The values of minimum direct gap and mean nearest-neighbour distance in the table come from LDA calculations in SIESTA 5.4.2 on 16 crystals that contain magnesium. Unlike the other columns, the mean atomic mass depends only on the formula.

```
crystal                    minimum direct gap (eV)  mean nearest-neighbour distance (Å)  mean atomic mass (u)
Mg2GeO4 (spinel)                              3.17                                1.865                 26.46
MgSnO3 (cubic perovskite)                     1.99                                2.157                 38.20
NaLiMg2F6 (Amm2)                              7.01                                1.992                 19.25
Mg2HfO4 (Imma)                                4.30                                2.019                 41.59
Mg3HgSe2S2 (P3m1)                             1.23                                2.493                 61.95
MgHgSe2 (P-4m2)                               0.72                                2.577                 95.71
Mg2Cd4Te3Se3 (P3m1)                           0.58                                2.639                 93.16
MgCdC2O6 (R-3)                                4.73                                1.468                 25.67
Mg5SeS4 (R3m)                                 2.68                                2.452                 32.87
RbMgF3 (cubic perovskite)                     7.60                                2.156                 33.35
MgZnSeS (P3m1)                                1.76                                2.413                 50.18
MgGeTeSe (P-6m2)                              0.72                                2.645                 75.88
MgZnO2 (R-3m)                                 3.25                                2.091                 30.42
CaMg2BiP (P3m1)                               0.69                                2.736                 65.73
LiMgP (half-Heusler)                          2.50                                2.576                 20.74
MgSn2O3 (P4/nmm)                              1.54                                2.151                 51.62
```

Where the minimum direct gap is larger, the mean atomic mass is usually lower. An exception is RbMgF3, whose minimum direct gap of 7.60 eV is larger than that of LiMgP (2.50 eV), while its mean atomic mass, 33.35 u, is higher than that of LiMgP, 20.74 u. The mean minimum direct gap reaches 1.28 eV among the 6 crystals that contain selenium and 3.68 eV among the rest. The minimum direct gap ranges from 0.58 eV for Mg2Cd4Te3Se3 to 7.60 eV for RbMgF3.